The following table gives density of states near the Fermi level and density for 9 crystals that contain antimony, as calculated by Quantum ESPRESSO at the WC level.

| crystal | DOS within 0.2 eV of the Fermi level (states/eV per atom) | density (g/cm³) |
|---|---|---|
| Ga3SbN4 (P-43m) | 0.26 | 6.1 |
| YSb (rock salt) | 0.15 | 6.1 |
| B2SbN (R3m) | 0.20 | 5.5 |
| GaSb (rock salt) | 0.55 | 6.9 |
| SbO (Pm-3m) | 0.23 | 6.9 |
| Mg2CdSb2 (P-3m1) | 0.18 | 5.1 |
| AlSb (rock salt) | 0.57 | 5.3 |
| GaAlSb2 (P4/mmm) | 0.55 | 6.1 |
| CuAuBiSb (P3m1) | 0.39 | 11.1 |

The values of density of states near the Fermi level give no clear indication of density here. Of all entries, CuAuBiSb has the highest density, at 11.1 g/cm³, and Mg2CdSb2 the lowest, at 5.1 g/cm³.